The table lists the mean nearest-neighbour distance and density of 13 crystals that contain bismuth, calculated with revPBE in GPAW. The column for mean atomic mass is derived from the formula alone. Compared with measurement, revPBE usually gives slightly larger volumes and therefore slightly lower densities.

| crystal | mean nearest-neighbour distance (Å) | density (g/cm³) | mean atomic mass (u) |
|---|---|---|---|
| LaAl2BiO6 (R32) | 2.04 | 7.260 | 50 |
| LiBiO3 (R-3) | 2.13 | 6.396 | 53 |
| BiHS (P4/nmm) | 2.61 | 7.696 | 81 |
| AlBiAsP (Pmm2) | 2.54 | 4.959 | 85 |
| AlGa3Bi2P2 (Amm2) | 2.55 | 5.459 | 90 |
| YNiBi (half-Heusler) | 2.83 | 8.521 | 119 |
| AlBiSb2 (P-4m2) | 2.82 | 5.300 | 120 |
| ScBi (rock salt) | 3.04 | 7.537 | 127 |
| GaBi (zinc blende) | 2.81 | 6.748 | 139 |
| AlInBi2 (P-4m2) | 2.86 | 6.235 | 140 |
| InBi (wurtzite) | 2.98 | 6.564 | 162 |
| YPtBi (half-Heusler) | 2.93 | 10.521 | 164 |
| Au2Bi (cubic Laves) | 3.05 | 14.763 | 201 |

- The mean nearest-neighbour distance generally follows the mean atomic mass: a higher mean atomic mass mostly comes with a larger mean nearest-neighbour distance.
- Compare GaBi and YNiBi: the mean atomic mass is 139 u for GaBi and 119 u for YNiBi, yet the mean nearest-neighbour distance of GaBi, 2.81 Å, is smaller than that of YNiBi, 2.83 Å.
- The mean nearest-neighbour distance ranges from 2.04 Å for LaAl2BiO6 to 3.05 Å for Au2Bi.